This table collects calculated ionisation energy, band gap and electron affinity for 16 sheets that contain sulfur, obtained with r2SCAN as implemented in GPAW. All calculations use structures relaxed beforehand with PBE+D3(BJ).

```
crystal,form,ionisation energy (eV),band gap (eV),electron affinity (eV)
TiSnS4,2 layers,6.67,0.266,6.40
Hf2TiS6,2 layers,6.43,0.764,5.66
ZrHfS4,2 layers,6.67,1.352,5.32
ZrS2,single layer,6.73,1.427,5.30
SnS2,2 layers,7.06,1.847,5.21
HfTeS,single layer,5.48,0.282,5.19
HfS2,single layer,6.66,1.550,5.11
PtSnS4,2 layers,6.39,1.441,4.95
PtS2,single layer,6.67,2.030,4.64
InS,"turned 180°, S over a hollow",6.34,1.734,4.61
WS2,4 layers,5.26,1.146,4.10
NbS2Cl2,single layer,5.88,1.888,4.00
GaS,4 layers,5.96,2.017,3.94
Al2SeS,single layer,6.30,2.400,3.90
MoSeS,2 layers,4.68,0.947,3.74
As2S3,2 layers,5.77,2.224,3.54
```

There is a tendency for the ionisation energy to be higher where the electron affinity is larger. For HfTeS and InS, the tendency is reversed. Although HfTeS has the larger electron affinity (5.19 eV against 4.61 eV), its ionisation energy of 5.48 eV is lower than that of InS, 6.34 eV. A close match in electron affinity does not mean a close match in ionisation energy: HfTeS and HfS2 have 5.19 eV and 5.11 eV, but 5.48 eV and 6.66 eV. At 7.06 eV, the ionisation energy of SnS2 is the highest in the table, while MoSeS has the lowest, 4.68 eV. Split by whether they contain tin, the crystals give mean values of ionisation energy of 6.71 eV for the 3 that do and 6.06 eV for those that do not.